# Volume per atom and Debye temperature in a set of crystals that contain tin

Here I have collected volume per atom and Debye temperature for 12 crystals that contain tin. All values were calculated with MACE-MPA-0, using MACE.

\begin{tabular}{lrr}
\hline
crystal & volume per atom (Å³) & elastic Debye temperature (K) \\
\hline
Si7SnC8 (P3m1) & 11.2 & 894 \\
ZrSiSn2O8 (Cmm2) & 11.5 & 615 \\
HfTiSiSnO8 (Pmmm) & 11.1 & 602 \\
Ba3TiSn2O9 (P4/mmm) & 14.1 & 497 \\
HfGe2SnO8 (Cm) & 12.5 & 442 \\
EuSnSO2 (P4/mmm) & 17.2 & 364 \\
Ni2CuSn (Pmmm) & 13.3 & 362 \\
Ge2SnC (R3m) & 19.5 & 295 \\
SiSnS4 (Fmm2) & 29.8 & 205 \\
GaSn11 (Cm) & 27.7 & 134 \\
SnPb2Se4 (Ama2) & 31.1 & 131 \\
InAgSn2 (P-6m2) & 27.1 & 118 \\
\hline
\end{tabular}

Of all entries, Si7SnC8 shows the highest Debye temperature (894 K) and InAgSn2 the lowest (118 K). Crystals with a higher Debye temperature tend to have a smaller volume per atom, though not in every case. The tendency does not hold for SiSnS4 and InAgSn2. Although SiSnS4 has the higher Debye temperature, 205 K compared with 118 K, its volume per atom of 29.8 Å³ is larger than the 27.1 Å³ of InAgSn2. The mean Debye temperature is 579 K for the 4 crystals that contain silicon and 293 K for the rest.

These results say nothing about whether every one of these crystals can actually be made, and some are known only from calculations.